**Crystals of two elements and their calculated density of states near the Fermi level and Fermi velocity**

Below are the density of states near the Fermi level and Fermi velocity of 18 crystals of two elements. They were calculated with PBEsol+SOC. The program was Elk 10.4.9. All structures had already been relaxed with r2SCAN. This is a different method from the one used for the values.

| crystal | structure | DOS within 0.2 eV of the Fermi level (states/eV per atom) | mean Fermi velocity (×10⁵ m/s) |
|---|---|---|---|
| FeSe | rock salt | 2.013 | 2.130 |
| FeS | rock salt | 1.619 | 2.566 |
| Cs3Sr | Cu3Au type | 1.290 | 3.182 |
| NiW2 | fluorite | 1.280 | 3.375 |
| PtW2 | fluorite | 1.279 | 3.889 |
| Cu2O | antifluorite | 1.276 | 1.048 |
| Rb3Sr | Cu3Au type | 1.102 | 4.665 |
| K3Sr | Cu3Au type | 1.054 | 5.202 |
| TiAl | P4/mmm | 0.937 | 3.583 |
| ZrAl | P4/mmm | 0.763 | 4.822 |
| BaHg | CsCl type | 0.698 | 6.103 |
| FeO | rock salt | 0.639 | 3.069 |
| SrHg | CsCl type | 0.631 | 5.444 |
| InAs | rock salt | 0.571 | 8.015 |
| TlSe | P6_3/mmc | 0.513 | 5.460 |
| GaAs | rock salt | 0.508 | 9.552 |
| GaSb | rock salt | 0.506 | 11.572 |
| TiC | rock salt | 0.153 | 5.480 |

Crystals with a higher density of states near the Fermi level mostly have a lower Fermi velocity. Rb3Sr and FeO form an exception. Rb3Sr has the higher density of states near the Fermi level of the two, with 1.102 states/eV per atom against 0.639 states/eV per atom. Its Fermi velocity, however, is higher, with 4.665 ×10⁵ m/s against 3.069 ×10⁵ m/s. Cs3Sr and Cu2O form another exception. Cs3Sr has the higher density of states near the Fermi level, at 1.290 states/eV per atom against 1.276 states/eV per atom. Yet its Fermi velocity is higher, at 3.182 ×10⁵ m/s against 1.048 ×10⁵ m/s.